The table below lists the maximum atomic spin moment and density of states near the Fermi level of 11 crystals that contain cobalt, as calculated with PBEsol in SIESTA. The geometries were taken from an earlier relaxation with r2SCAN.

| crystal | structure | max. spin moment of an atom (μB) | DOS within 0.2 eV of the Fermi level (states/eV per atom) |
|---|---|---|---|
| Co6WMo | P-6m2 | 0.2 | 0.9 |
| Nb3Co3Si2Ge | P-6 | 0.3 | 0.9 |
| Co5RhMo2 | Amm2 | 0.5 | 0.8 |
| Al3CoNiPt | Amm2 | 0.5 | 0.6 |
| Co3Ni3PtW | P-4m2 | 1.0 | 1.1 |
| La2CoCuO6 | R-3 | 1.0 | 0.7 |
| CoCu2Sn | P-6m2 | 1.6 | 1.4 |
| Rb2ZnCoCl6 | P-3m1 | 2.4 | 0.7 |
| MnInCo2 | Heusler | 3.0 | 1.1 |
| MnCo2Sn | Heusler | 3.1 | 0.4 |
| Fe2CoPt5 | I4/mmm | 3.1 | 0.8 |

The values of the maximum atomic spin moment and of the density of states near the Fermi level show no evident relation to each other in this table.

Calculations of this kind do not show whether all of these crystals can be made, and some of them exist only on paper.